### Crystals of the WC type that contain copper: formation energy, elastic constant C33, elastic constant C12 and lattice parameter c

Listed below are the formation energy, elastic constant C33, elastic constant C12 and lattice parameter c of 6 crystals of the WC type that contain copper, as calculated with PET-OMat-S in UPET.

```
crystal,formation energy (eV/atom),C33 (GPa),C12 (GPa),c (Å)
CoCu,0.1502,295,159,4.231
CuRh,0.0925,292,147,4.329
CuIr,0.1122,337,193,4.359
TiCu,0.0927,200,152,4.524
TaCu,0.2476,283,193,4.570
NbCu,0.2461,240,200,4.646
```

Sorting by elastic constant C33 brings out a trend: the lattice parameter c is mostly smaller where the elastic constant C33 is higher, even if not in every case. For CuIr and CoCu the tendency is reversed: elastic constant C33 337 GPa against 295 GPa, lattice parameter c 4.359 Å against 4.231 Å, so CuIr has the higher elastic constant C33 but the larger lattice parameter c. At the top end of the elastic constant C33 range stands CuIr with 337 GPa. The bottom end is TiCu with 200 GPa.